**Crystals that contain ruthenium: minimum direct gaps**

For 10 crystals that contain ruthenium I give here the minimum direct gaps. The values come from my own calculations with PBE, run in GPAW. The structures used here had been relaxed beforehand with PBEsol, not with the method of the calculations themselves. Of the quantities listed, only the mean atomic mass is not a calculated value, because it is given by the formula.

| crystal | minimum direct gap (eV) | mean atomic mass (u) |
|---|---|---|
| Ru2Pb3 (P-4c2) | 0.192 | 165 |
| Ru2SiGe (P2_1) | 0.283 | 76 |
| Ru2Ge3 (P-4c2) | 0.315 | 84 |
| Ru2Si3 (P-4c2) | 0.368 | 57 |
| ZrRuN2 (R-3m) | 0.763 | 55 |
| RuAs2 (Pnnm) | 0.806 | 84 |
| RuP2 (Pnnm) | 0.976 | 54 |
| Ru3OsP8 (C2/m) | 1.029 | 62 |
| RuO2 (fluorite) | 1.085 | 44 |
| RuS2 (Pnnm) | 1.387 | 55 |

I see a general tendency for the mean atomic mass to be lower in crystals whose minimum direct gap is larger. Ru3OsP8 has a larger minimum direct gap than ZrRuN2 (1.029 eV against 0.763 eV), yet its mean atomic mass is higher: 62 u against 55 u.

Another case that does not fit is RuAs2 compared with Ru2Si3. With 0.806 eV against 0.368 eV, RuAs2 has the larger minimum direct gap, and still its mean atomic mass of 84 u is higher than the 57 u I obtain for Ru2Si3. No crystal here exceeds the minimum direct gap of RuS2, which is 1.387 eV, and none falls below that of Ru2Pb3, which is 0.192 eV.